Here we compare 7 crystals of space group R-3m in terms of their maximum atomic spin moments. The values were computed with PBE, using Quantum ESPRESSO. Only the mean atomic mass is not a calculated quantity here. It is determined by the chemical formula.

```
crystal,max. spin moment of an atom (μB),mean atomic mass (u)
VCdN2,0.8,47.84
MnCuSe2,3.9,69.11
MnCuTe2,4.0,93.42
Li3Ni3RuO8,0.8,28.40
MnPd,3.8,80.68
MnCuS2,3.8,45.65
CuCrO2,2.4,36.88
```

As a rule, crystals with a higher mean atomic mass also tend to have a larger maximum atomic spin moment, though the tendency is not strict. Compare VCdN2 with CuCrO2. Although VCdN2 has the higher mean atomic mass (47.84 u versus 36.88 u), its maximum atomic spin moment of 0.8 μB is smaller than that of CuCrO2, which is 2.4 μB.